Results for zirconium-doped crystals: distance to the site's neighbours and density of states near the Fermi level

Below are 7 zirconium-doped crystals with their distance to the site's neighbours and density of states near the Fermi level. All values come from LDA calculations run in VASP.

| crystal | crystal structure | defect | mean distance to neighbours (Å) | DOS within 0.4 eV of the Fermi level (states/eV per atom) |
|---|---|---|---|---|
| TaMo4 | I4/m | Zr-doped, cell of 25 atoms | 2.77 | 0.531 |
| Hf3TaNb2N6 | P3m1 | Zr-doped, cell of 48 atoms | 2.23 | 0.299 |
| NbAl3 | I4/mmm | Zr-doped, cell of 36 atoms | 2.83 | 0.191 |
| TiTaCo6 | P4/mmm | Zr-doped, cell of 32 atoms | 2.55 | 1.224 |
| LaY3Se4 | Pm-3m | Zr-doped, cell of 32 atoms | 2.74 | 0.520 |
| TiTaNbC3 | I4mm | Zr-doped, cell of 30 atoms | 2.24 | 0.316 |
| HfNbCN | R3m | Zr-doped, cell of 28 atoms | 2.26 | 0.309 |

The density of states near the Fermi level is highest for Zr-doped TiTaCo6 and lowest for Zr-doped NbAl3, with values of 1.224 states/eV per atom and 0.191 states/eV per atom. The distance to the site's neighbours varies without a clear pattern when the crystals are ordered by density of states near the Fermi level.